## Calculated density and volume per atom for crystals of three elements

Listed below are 13 crystals of three elements together with their density and volume per atom. The values come from PBE calculations performed in the unnamed code. The mean atomic mass requires no calculation beyond the chemical formula of each crystal.

| crystal | structure | density (g/cm³) | mean atomic mass (u) | volume per atom (Å³) |
|---|---|---|---|---|
| NbMo2Te6 | P-31m | 6.6 | 116.71 | 29.29 |
| BaTiO3 | P6/mmm | 3.1 | 46.64 | 24.77 |
| Cu5SnO2 | P4/mmm | 6.6 | 58.55 | 14.82 |
| LiTlF4 | P4/mmm | 6.3 | 47.89 | 12.54 |
| Mn2Al2Cu | P4mm | 4.8 | 45.48 | 15.59 |
| Ga2GeO2 | P6/mmm | 3.7 | 48.81 | 22.14 |
| Mg2BeS3 | I4mm | 2.1 | 25.63 | 20.35 |
| MnSiO | P4/nmm | 4.0 | 33.01 | 13.71 |
| Na2ReP2 | I4/mmm | 6.3 | 58.83 | 15.58 |
| InBi3O | Pm-3m | 9.7 | 151.55 | 25.91 |
| SiBi2Te5 | P-3m1 | 6.9 | 135.51 | 32.77 |
| Al2InN3 | I-4m2 | 4.8 | 35.13 | 12.26 |
| MgNi3Te4 | I-42m | 5.7 | 88.85 | 25.86 |

Crystals with a higher mean atomic mass tend to have a larger volume per atom as well, although the trend is not without exceptions. The trend does not hold for LiTlF4 and Mg2BeS3. Although the mean atomic mass of LiTlF4 is higher (47.89 u compared with 25.63 u), its volume per atom of 12.54 Å³ is smaller than the 20.35 Å³ of Mg2BeS3. The volumes per atom range from 12.26 Å³ for Al2InN3 to 32.77 Å³ for SiBi2Te5.